**Crystals of space group P1: density, transverse speed of sound and longitudinal speed of sound**

Listed below are 15 crystals of space group P1 with their density, transverse speed of sound and longitudinal speed of sound, all calculated in MACE with MACE-MPA-0.

| crystal | density (g/cm³) | transverse speed of sound (km/s) | longitudinal speed of sound (km/s) |
|---|---|---|---|
| Zn3CdSi2Ge2O12 | 6.186 | 4.2 | 7.536 |
| Sc7Ga5Ge6O30 | 4.394 | 3.6 | 6.965 |
| ScAlGa2O6 | 4.568 | 3.6 | 6.949 |
| LuScSiGeO7 | 5.126 | 3.4 | 6.624 |
| Na8TeSeO10 | 3.608 | 3.1 | 5.207 |
| AlGa6InO12 | 5.570 | 3.1 | 6.132 |
| AlIn5WO12 | 6.924 | 3.0 | 5.848 |
| Ga6In2SbAsP6 | 4.525 | 2.8 | 5.078 |
| Mg2WMoH4O10 | 3.621 | 2.7 | 4.964 |
| Zn4AsPH2O10 | 4.120 | 2.6 | 4.719 |
| Si3SnO8 | 2.380 | 2.6 | 4.684 |
| Co2NiCu3Ir2 | 12.603 | 2.5 | 4.889 |
| SiGeS3O | 2.635 | 2.5 | 4.233 |
| Ga2In4As3P3 | 4.870 | 2.4 | 4.510 |
| TiGe3As4O2 | 4.228 | 1.9 | 3.171 |

In most cases, a crystal with a higher transverse speed of sound also has a higher longitudinal speed of sound. Compared with Co2NiCu3Ir2, Si3SnO8 has the higher transverse speed of sound (2.6 km/s against 2.5 km/s) and still the lower longitudinal speed of sound (4.684 km/s against 4.889 km/s). The transverse speed of sound ranges from 1.9 km/s for TiGe3As4O2 to 4.2 km/s for Zn3CdSi2Ge2O12.